### Calculated values of density and volume per atom across crystals of two elements

We compute the density and volume per atom of 13 crystals of two elements with PBE, using VASP 6.6.1, and collect the results in the table below. Unlike the other columns, the mean atomic mass is not a calculated result. It follows from the formula alone.

| crystal | structure | density (g/cm³) | mean atomic mass (u) | volume per atom (Å³) |
|---|---|---|---|---|
| ZrH6 | P4/mmm | 1.7 | 13.9 | 13.79 |
| SrSi3 | P6_3/mmc | 3.3 | 43.0 | 21.49 |
| Mg3Te | P1 | 3.4 | 50.1 | 24.18 |
| KI6 | P6/mmm | 3.9 | 114.4 | 49.12 |
| Si5Ge2 | P6/mmm | 4.0 | 40.8 | 16.79 |
| GaAs3 | P6/mmm | 4.9 | 73.6 | 25.03 |
| SbP | rock salt | 5.7 | 76.4 | 22.32 |
| Zr2B | P4/nmm | 6.4 | 64.4 | 16.74 |
| Cu3Sb2 | P6/mmm | 6.6 | 86.8 | 21.80 |
| MoSb | P6_3/mmc | 7.1 | 108.9 | 25.44 |
| SnSb3 | I4/mmm | 7.1 | 121.0 | 28.14 |
| Co3As | Fm-3m | 8.9 | 62.9 | 11.77 |
| GaMo | Pmma | 9.0 | 82.8 | 15.32 |

With 49.12 Å³, KI6 reaches the largest volume per atom of the set. Co3As marks the other end with 11.77 Å³. A larger volume per atom mostly goes with a higher mean atomic mass in this set. One exception is Mg3Te: its volume per atom is larger than that of GaMo (24.18 Å³ against 15.32 Å³), yet its mean atomic mass is lower (50.1 u against 82.8 u). The mean atomic mass separates SrSi3 (43.0 u) from Cu3Sb2 (86.8 u), even though their volume per atom nearly matches (21.49 Å³ and 21.80 Å³).